**Maximum atomic spin moments of crystals that contain iron from calculation**

Using r2SCAN in VASP 6.6.1, we calculated the maximum atomic spin moments of 10 crystals that contain iron, which the table below summarizes. Prior to these calculations, the structures were relaxed with PBEsol. The mean atomic mass is not a calculated result but follows directly from the chemical formula.

| crystal | structure | mean atomic mass (u) | max. spin moment of an atom (μB) |
|---|---|---|---|
| Fe3Ni7PdPt | Pmmm | 73.32 | 3.27 |
| Fe2CoPd | P4/mmm | 69.26 | 3.21 |
| Fe3CoNi8 | Pmmm | 58.00 | 3.13 |
| Fe3Co3Pt2 | Pmmm | 91.81 | 3.06 |
| Fe2Co6NiSi3 | I4/mmm | 50.69 | 3.00 |
| FeCo2Ni | P2/m | 58.10 | 2.84 |
| GaFe2Ru | Heusler | 70.62 | 2.75 |
| Mn2Fe3 | C2/m | 55.48 | 2.43 |
| CrFeN2 | P-4m2 | 33.96 | 1.83 |
| Li3FeN2 | Ibam | 17.45 | 1.65 |

Fe3Ni7PdPt has the largest maximum atomic spin moment in the table, and Li3FeN2 has the smallest maximum atomic spin moment. A higher mean atomic mass is, in most cases, accompanied by a larger maximum atomic spin moment. Compared with Fe3CoNi8, GaFe2Ru has a higher mean atomic mass (70.62 u against 58.00 u) but a smaller maximum atomic spin moment (2.75 μB against 3.13 μB), contrary to the trend. Crystals that contain cobalt, 5 in number, have a mean maximum atomic spin moment of 3.05 μB, whereas the others have one of 2.39 μB.